Each row holds one of 14 crystals of space group P3m1. The columns give the effective electron mass, minimum direct gap and formation energy, calculated with r2SCAN in the unnamed plane-wave code.

```
crystal,electron mass (mₑ),minimum direct gap (eV),formation energy (eV/atom)
Al2InAsP2,0.35,2.2,-0.5670
Zn2Pb2SeS3,0.77,1.4,-0.6533
Cd6TeSe5,0.09,0.5,-0.7194
Mg2ZnCdTe4,0.15,1.7,-0.7934
Mg2Pb2TeSe3,0.65,2.0,-0.8570
AlAgS2,0.22,2.4,-0.8600
NaLiS2,0.52,1.5,-1.0233
LiCuIBr,0.25,2.2,-1.0396
Mg3Zn3SeS5,0.22,2.5,-1.2895
MgZn2Ge3O6,0.43,0.6,-1.3139
MgZn2Cd3O6,0.16,0.5,-1.5619
Mg2ZnCdO4,0.29,1.5,-2.1003
Mg3Zn2CdO6,0.35,1.2,-2.1440
La2Lu2Y2O9,1.95,4.2,-3.7199
```

No clear link between the effective electron mass and the formation energy appears in these data. Among the crystals, 5 contain oxygen. Their mean formation energy is -2.1680 eV/atom, against -0.8669 eV/atom for the rest.